## Crystals that contain ruthenium: density and mean nearest-neighbour distance

The following values of density and mean nearest-neighbour distance were calculated for 11 crystals that contain ruthenium with PET-OMat-S, using UPET 0.3.1. No calculation is involved in the mean atomic mass, which is determined by the formula.

| crystal | density (g/cm³) | mean nearest-neighbour distance (Å) | mean atomic mass (u) |
|---|---|---|---|
| RuW3 (Cu3Au type) | 17.2 | 2.81 | 163.15 |
| PtRu3 (Immm) | 14.0 | 2.58 | 124.57 |
| AlRuW (P-62m) | 11.6 | 2.52 | 103.96 |
| AlRu3 (Fm-3m) | 9.7 | 2.63 | 82.55 |
| Ru2B3 (P6_3/mmc) | 8.2 | 2.05 | 46.91 |
| BaRu2 (P6/mmm) | 7.2 | 2.78 | 113.16 |
| Ru3SiGe4 (P3m1) | 7.1 | 2.45 | 77.73 |
| MnCoRu2O6 (R3) | 6.3 | 2.01 | 41.20 |
| Al2Ru (CdI2 type) | 5.7 | 2.56 | 51.68 |
| K2RuBr3Cl3 (R3m) | 3.2 | 2.67 | 58.37 |
| KRuO4 (I4_1/a) | 3.1 | 1.93 | 34.03 |

At 2.81 Å, the mean nearest-neighbour distance of RuW3 is the largest in the set. That of KRuO4, 1.93 Å, is the smallest. Where the mean atomic mass is higher, the mean nearest-neighbour distance is usually larger as well. AlRuW and K2RuBr3Cl3 run against this tendency: AlRuW has the higher mean atomic mass (103.96 u against 58.37 u), yet its mean nearest-neighbour distance is smaller (2.52 Å against 2.67 Å).